Worked example: formation energy, Debye temperature and volume per atom of crystals of three elements

We begin with a table of 9 crystals of three elements, giving the formation energy, Debye temperature and volume per atom of each as calculated with PET-OMAD-S in the program UPET.

```
crystal   structure  formation energy (eV/atom)  elastic Debye temperature (K)  volume per atom (Å³)
TaVB4          Immm                       −0.74                         786.91                  8.42
ZrNbN2         C2/m                       −1.64                         625.44                 11.05
Sc3AlN4       P-6m2                       −1.74                         667.11                 12.39
Mg5TeSe4       Imm2                       −1.13                         215.33                 27.44
Cd2SeS          R3m                       −0.59                         191.57                 26.39
BaRu2As2     I4/mmm                       −0.66                         269.26                 20.81
Ba2GeSn5       Amm2                       −0.49                         172.78                 29.74
Mg3ScB8      P6/mmm                       −0.32                        1052.21                  9.55
In7Au4Sn      P-43m                       −0.23                         137.48                 23.46
```

The Debye temperature is highest for Mg3ScB8 (1052.21 K) and lowest for In7Au4Sn (137.48 K). The volume per atom and the Debye temperature broadly move in opposite directions: the crystals with a larger volume per atom are, for the most part, those with a lower Debye temperature. This does not hold for every pair. Although the volume per atom of Mg5TeSe4 (27.44 Å³) is larger than that of In7Au4Sn (23.46 Å³), the Debye temperature of Mg5TeSe4 is higher: 215.33 K against 137.48 K.